# Crystals of three elements, Poisson's ratio and Young's modulus

For each of 11 crystals of three elements, the table gives Poisson's ratio and Young's modulus. These are PET-MAD-S 1.6 results obtained with UPET 0.3.1.

```
crystal   structure  Poisson's ratio  Young's modulus (GPa)
CuAgSn       I4/mmm             0.41                     41
Cu3AsSe4         Pc             0.35                     37
Co2NF         P-4m2             0.34                    145
Mg4AgAu3      Im-3m             0.34                     76
TlCdI3         Cmcm             0.31                     22
GaIn3N4       P-43m             0.31                    170
CsSrCl3        Cmcm             0.30                     23
TiNbN2         C2/m             0.28                    349
GaInN2       P4/mmm             0.26                    308
SiCN2        Pmn2_1             0.20                    375
MgTiB4         Immm             0.12                    341
```

CuAgSn has the highest Poisson's ratio in the table (0.41), MgTiB4 the lowest (0.12). Poisson's ratio and Young's modulus tend to move in opposite directions: where Poisson's ratio is higher, Young's modulus is mostly lower. Compare Co2NF and CsSrCl3: Poisson's ratio 0.34 against 0.30, Young's modulus 145 GPa against 23 GPa. Here the higher Poisson's ratio comes with a Young's modulus that is higher.